Table of formation energy, density and mean nearest-neighbour distance for crystals that contain germanium

This section reports calculated values of the formation energy, density and mean nearest-neighbour distance for 10 crystals that contain germanium. All calculations were carried out in UPET at the PET-OMat-S level.

```
crystal	structure	formation energy (eV/atom)	density (g/cm³)	mean nearest-neighbour distance (Å)
Ta3Si2Ge4	C222	-0.291	10.342	2.62
HfTiGe2	Amm2	-0.470	8.784	2.66
LiPd2Ge	Heusler	-0.610	8.621	2.63
NiPdGe2	Pmc2_1	-0.357	8.528	2.43
ZrRu6Si3Ge3	P-6m2	-0.267	8.379	2.48
TiCoGe	P31m	-0.601	7.213	2.47
FeGe	P6_3/mmc	0.370	6.012	2.37
Si3Ge2Sn3C4	Cm	0.522	5.218	2.07
Si3GeC4	Cm	0.428	3.724	1.80
Li5GeP3	C2/c	-0.544	2.213	2.45
```

Ordering the crystals by mean nearest-neighbour distance shows that the formation energy mostly runs the other way. Those with a larger mean nearest-neighbour distance usually have a lower formation energy. Against this tendency, Ta3Si2Ge4 has a larger mean nearest-neighbour distance than Li5GeP3 (2.62 Å and 2.45 Å) but a higher formation energy (-0.291 eV/atom and -0.544 eV/atom). Taken as a group, the 4 crystals that contain silicon have a mean formation energy of 0.098 eV/atom, against -0.369 eV/atom for the rest of the table.